Effective hole mass and band gap in a set of crystals that contain phosphorus

The effective hole mass and band gap shown here for 9 crystals that contain phosphorus were obtained by calculation, with PBEsol as the method and CP2K as the program. For the structures themselves we relied on a previous relaxation with r2SCAN. The column for mean atomic mass is determined by the formula alone, not by the calculations. With PBEsol, the calculated band gaps tend to come out smaller than the measured values. Calculations of this kind do not show whether all of these crystals can be made, and some of them exist only on paper.

| crystal | structure | hole mass (mₑ) | band gap (eV) | mean atomic mass (u) |
|---|---|---|---|---|
| Na2Ag7P3 | C2/m | 0.68 | 0.807 | 74.5 |
| AlGa3As3P | Amm2 | 0.14 | 0.800 | 61.5 |
| Ag3SnP7 | P2_1/m | 0.54 | 0.450 | 59.9 |
| AlGa2In3P6 | Pm | 0.20 | 1.021 | 58.1 |
| Ba3GaPO7 | P6_3mc | 1.54 | 3.253 | 52.1 |
| Cs2PO3F | Pnma | 5.84 | 4.433 | 52.0 |
| AlGa4InP6 | P3m1 | 0.30 | 0.923 | 50.5 |
| Ba3AlPO7 | P6_3mc | 1.29 | 3.327 | 48.5 |
| B2PN | P-4m2 | 0.31 | 1.107 | 16.7 |

On the whole, crystals with a larger band gap also have a larger effective hole mass, though the pattern is not without exceptions. AlGa2In3P6 does not fit this tendency: its band gap is larger than that of Ag3SnP7 (1.021 eV against 0.450 eV), yet its effective hole mass is smaller (0.20 mₑ against 0.54 mₑ).

B2PN and Na2Ag7P3 also fail to follow the pattern. The values 1.107 eV and 0.807 eV give B2PN the larger band gap, but B2PN reaches an effective hole mass of 0.31 mₑ, which is smaller than the 0.68 mₑ of Na2Ag7P3. The 3 crystals that contain oxygen have a mean effective hole mass of 2.89 mₑ, the others one of 0.36 mₑ.